Below are band gap, transverse speed of sound, bulk modulus and mean nearest-neighbour distance of 7 crystals that contain gallium. None of the values is measured. They were computed in SIESTA 5.4.2 with PBEsol+D3.

| crystal | band gap (eV) | transverse speed of sound (km/s) | bulk modulus (GPa) | mean nearest-neighbour distance (Å) |
|---|---|---|---|---|
| Ga2SbP (P-4m2) | 0.216 | 2.783 | 68.32 | 2.459 |
| Ga3AlAs4 (P-43m) | 0.922 | 2.921 | 72.97 | 2.451 |
| Ga3BAs4 (P-43m) | 0.792 | 3.103 | 82.22 | 2.256 |
| Ga3InAs4 (P-43m) | 0.242 | 2.629 | 70.03 | 2.483 |
| AlGaTl2Se4 (I-42m) | 0.324 | 1.709 | 37.58 | 2.627 |
| GaTlSe2 (I4/mcm) | 0.278 | 1.669 | 37.59 | 2.645 |
| GaAlSb2 (P3m1) | 0.244 | 2.475 | 55.22 | 2.655 |

Sorting by transverse speed of sound roughly sorts by bulk modulus too. The crystals with a higher transverse speed of sound mostly show a higher bulk modulus. The trend fails for Ga2SbP and Ga3InAs4. By transverse speed of sound, Ga2SbP is ahead: 2.783 km/s against 2.629 km/s. By bulk modulus, the result is lower for Ga2SbP: 68.32 GPa against 70.03 GPa. The 3 crystals that contain arsenic have a mean bulk modulus of 75.07 GPa. The others average 49.68 GPa. The highest bulk modulus belongs to Ga3BAs4, at 82.22 GPa. The lowest belongs to AlGaTl2Se4, at 37.58 GPa.

Measured band gaps are usually larger than those from PBEsol+D3.